For 9 crystals of space group R-3 that contain oxygen, we calculated the band gaps with AM05 in VASP, and the results are gathered in the table below. The crystal structures were not relaxed with the same method. That step had already been done with PBEsol. The mean atomic mass follows from the formula and does not depend on the calculations.

\begin{tabular}{lrr}
\hline
crystal & band gap (eV) & mean atomic mass (u) \\
\hline
Mg3SeO6 & 2.61 & 24.79 \\
VAlO3 & 0.00 & 25.18 \\
ZnSiO3 & 3.96 & 28.29 \\
Mg3TeO6 & 3.15 & 29.65 \\
VGaO3 & 0.00 & 33.73 \\
CaY2CrO6 & 0.00 & 36.59 \\
HfCdB2O6 & 3.97 & 40.85 \\
GaInO3 & 1.77 & 46.51 \\
Ba2SrRuO6 & 0.00 & 55.93 \\
\hline
\end{tabular}

Although Mg3SeO6 and VAlO3 share nearly the same mean atomic mass, 24.79 u and 25.18 u, they differ clearly in band gap, which is 2.61 eV for Mg3SeO6 and 0.00 eV for VAlO3. In this table, the mean atomic mass and the band gap show no clear relation to each other.

With AM05, calculated band gaps usually fall short of measured ones. These calculations are silent on whether the crystals can be made in practice. Several of them may exist only on paper.